### Table: change in volume per atom and maximum atomic spin moment of point defects in crystals that contain iron

Here are change in volume per atom and maximum atomic spin moment for 13 point defects in crystals that contain iron. None of these are measured. They were calculated with PBEsol in the unnamed plane-wave code.

```
crystal,crystal structure,defect,change in volume (%),max. spin moment of an atom (μB)
AlFe,CsCl type,"Cu-doped, cell of 32 atoms",0.6,1.434
Fe3C,Pnma,"Co-doped, cell of 32 atoms",0.0,1.762
Fe3Ge2,P-6m2,16.7% Al,3.7,2.241
TiFeO3,R-3,"Ni-doped, cell of 40 atoms",-0.1,3.332
HfFe2,cubic Laves,25% Zr,0.4,1.747
NaFe4Sb12,Im-3,12.5% Ni,-0.2,0.758
BaFeO3,P6_3/mmc,"S-doped, cell of 30 atoms",4.0,3.441
Fe2B,I4/mcm,6.25% Ga,2.8,1.786
AlGaFe3,R-3m,25% Cd,1.3,1.988
Fe5Co2Ni2Pt,P4mm,20% Au,5.1,2.772
FePt3,P4/mmm,"Pd-doped, cell of 32 atoms",-0.1,3.308
AlFeCo2,Heusler,"Si-doped, cell of 32 atoms",-0.5,2.752
FeNi2Ge,P4/mmm,12.5% Bi,2.8,2.125
```

Fe5Co2Ni2Pt with 20% Au has the largest change in volume per atom, at 5.1 %. Si-doped AlFeCo2 has the smallest, at -0.5 %. In this table, maximum atomic spin moment and change in volume per atom show no clear relation. Fe5Co2Ni2Pt with 20% Au and Si-doped AlFeCo2 have nearly the same maximum atomic spin moment: 2.772 μB and 2.752 μB. Their change in volume per atom differs clearly: 5.1 % against -0.5 %.